### Calculated values of defect formation energy and outward shift of the neighbours for point defects in crystals that contain arsenic

We calculated the defect formation energy and outward shift of the neighbours of 16 point defects in crystals that contain arsenic with PET-OMAD-S as implemented in UPET 0.3.1, and the values are collected in the table.

\begin{tabular}{lrrrr}
\hline
crystal & crystal structure & defect & defect formation energy (eV) & mean outward shift of neighbours (Å) \\
\hline
ZrAs2 & Pnma & As vacancy (8-fold site), cell of 23 atoms & -0.207 & -0.060 \\
In2AsN & R3m & In-on-As antisite, cell of 28 atoms & 0.168 & -0.290 \\
BaAg2As2 & I4/mmm & Ag-on-As antisite, cell of 25 atoms & 0.605 & -0.022 \\
Ga4As3N & P-43m & As-on-Ga antisite, cell of 32 atoms & 1.234 & 0.502 \\
Cu4SbAs & P4mm & Sb vacancy, cell of 23 atoms & 1.502 & -0.053 \\
TaSiAs & P4/nmm & Si vacancy, cell of 23 atoms & 1.935 & -0.036 \\
NiAs & NiAs type & Ni-on-As antisite, cell of 32 atoms & 2.057 & 0.041 \\
In2AsP & P-4m2 & As vacancy, cell of 31 atoms & 2.253 & -0.357 \\
Ga2SbAs & R3m & Sb vacancy (site 1 of 2), cell of 31 atoms & 2.329 & -0.349 \\
Mg4ZnCdAs4 & P1 & Zn-on-As antisite (next to 1 Cd and 6 Mg), cell of 30 atoms & 2.377 & -0.040 \\
Al2SbAs & R3m & Al vacancy (next to 1 As and 3 Sb), +1.5\% biaxial strain in the (0001) plane, cell of 51 atoms & 2.388 & -0.384 \\
AlIn2As2N & Imm2 & Al vacancy, cell of 29 atoms & 2.574 & 0.681 \\
Al5Sb2As2P & Cm & Al vacancy (next to 1 As, 1 P and 2 Sb), cell of 29 atoms & 2.771 & -0.301 \\
Ga2InAs3 & Cm & Ga vacancy (site 1 of 4), cell of 23 atoms & 2.963 & -0.260 \\
Al6GaAs6P & Imm2 & Al vacancy (site 3 of 6), cell of 27 atoms & 3.689 & -0.202 \\
Ba7Ga4As9 & Pmmn & Ba vacancy (7-fold site), cell of 39 atoms & 3.963 & -0.017 \\
\hline
\end{tabular}

The outward shift of the neighbours ranged from −0.384 Å for the Al vacancy in Al2SbAs to 0.681 Å for the Al vacancy in AlIn2As2N. The defect formation energy and the outward shift of the neighbours did not show any consistent trend with respect to each other in this set. The 3 crystals that contain nitrogen had a mean outward shift of the neighbours of 0.298 Å, compared with −0.157 Å for the remainder.

The defects carried no charge, and the pure elements served as the reference for exchanged atoms in their energies.